Calculated electronic permittivity, density and band gap for crystals of space group Pm

The rows hold 10 crystals of space group Pm. Their electronic permittivity, density and band gap are calculated values, obtained with r2SCAN+D3(BJ) in the unnamed code.

| crystal | electronic relative permittivity | density (g/cm³) | band gap (eV) |
|---|---|---|---|
| Na2C2SN2O | 2.476 | 1.8 | 4.37 |
| Si3CN4 | 5.178 | 3.0 | 1.26 |
| ScBr2Cl | 3.535 | 3.3 | 2.78 |
| SiC3N4 | 5.346 | 3.4 | 1.78 |
| LaScBr4Cl2 | 3.933 | 4.1 | 2.67 |
| Mg3CdTe4 | 5.458 | 4.3 | 2.45 |
| LaBr2Cl | 4.009 | 4.7 | 3.75 |
| Mg2ZnCdTe4 | 6.086 | 4.7 | 2.07 |
| Zn3CdTe4 | 7.588 | 5.7 | 1.57 |
| Au2C2SN2O | 4.477 | 5.8 | 1.90 |

Zn3CdTe4 has the highest electronic permittivity in the table, 7.588. Na2C2SN2O has the lowest electronic permittivity, 2.476. Electronic permittivity and band gap run in opposite directions, as a rule. A higher electronic permittivity mostly comes with a smaller band gap. Exceptions exist. Take Mg2ZnCdTe4: its electronic permittivity, 6.086, is higher than that of Si3CN4, 5.178. Yet its band gap, 2.07 eV, is larger than that of Si3CN4, 1.26 eV. Mg3CdTe4 and Au2C2SN2O are another exception. Mg3CdTe4 has the higher electronic permittivity, 5.458 against 4.477. Yet its band gap is larger, 2.45 eV against 1.90 eV. The 3 crystals that contain cadmium have a mean electronic permittivity of 6.377. The others average 4.136.

Some of these crystals exist only on paper. Calculations of this kind do not show which ones can be made.